The table lists the densities of states near the Fermi level of 13 crystals that contain carbon, calculated with PW91 in GPAW. Structural relaxation was done separately, with LDA, before these calculations. The mean atomic mass is derived from the composition and does not depend on the calculations.

```
crystal,structure,mean atomic mass (u),DOS within 0.2 eV of the Fermi level (states/eV per atom)
TaC,zinc blende,96,0.356
TiNbC2,P6_3mc,41,0.463
Si2GeSnC2,P3m1,45,0.127
TaNbC2,P4/mmm,74,0.328
Si4GeC,Imm2,33,0.041
Hf2GeSnC2,P3m1,95,0.329
Ta2GeSnC2,P3m1,96,0.541
Ti2GeSnC2,P3m1,52,0.456
GeSnPb2C2,P3m1,105,0.407
Si2Pb3C,I-4m2,115,0.208
Fe4C,Pm-3m,47,1.112
Si3Pb3C2,P3m1,91,0.403
Si3Ge3C2,P3m1,41,0.208
```

Among these crystals, the density of states near the Fermi level is highest for Fe4C, at 1.112 states/eV per atom, and lowest for Si4GeC, at 0.041 states/eV per atom. No clear link between the density of states near the Fermi level and the mean atomic mass is apparent in these data. Of the crystals in the table, 5 contain silicon. Their mean density of states near the Fermi level is 0.197 states/eV per atom, while the others average 0.499 states/eV per atom.